Calculated bulk modulus, mean nearest-neighbour distance and shear modulus of crystals that contain scandium

Values of bulk modulus, mean nearest-neighbour distance and shear modulus are given for 19 crystals that contain scandium. All were calculated with PET-OMat-S in UPET.

```
crystal        structure  bulk modulus (GPa)  mean nearest-neighbour distance (Å)  shear modulus (GPa)
Sc7V               P-6m2               55.37                               3.0783                20.42
ScTaIn2             Cmmm               96.80                               3.0417                45.20
NaLi6Sc             R-3m               15.34                               2.9903                 4.11
ScAlCdAu           F-43m               85.55                               2.9168                18.80
ScInPd2          Heusler              118.25                               2.8523                31.97
Ba4Y2ScGaSe10         Cm               30.41                               2.7826                16.42
ScTaRu2          Heusler              196.46                               2.7558               104.28
Sc2TaNbRu4Si4         Pm              189.86                               2.5332                80.68
Y6ScInN8            R-3m              158.68                               2.4057               104.50
Y3Sc2InN6             Cm              165.04                               2.3266               107.44
ScIn3C3         P6_3/mmc              106.44                               2.2925                62.03
Sc7GaN8             C2/m              193.76                               2.2340               133.45
Sc2AlIn2N5           R3m              186.98                               2.2297               112.08
Sc3AlN4             Cmmm              206.23                               2.1870               144.62
Sc3Al2InN6            Cm              193.99                               2.1473               128.09
ScPb3B3              R3m               46.24                               2.0716                 9.03
ScAl4GaN6             Cm              177.05                               1.9203                97.57
ScAl2RuO6             R3              193.53                               1.9183                80.63
Sc4GaB2N7             Cm              118.15                               1.8161                65.90
```

Crystals with a higher bulk modulus tend to have a higher shear modulus. An exception is ScAl2RuO6: its bulk modulus is higher than that of Y6ScInN8 (193.53 GPa against 158.68 GPa), but its shear modulus is lower (80.63 GPa against 104.50 GPa). Averaged over the 8 crystals that contain nitrogen, the bulk modulus is 174.99 GPa. Over the others it is 103.11 GPa.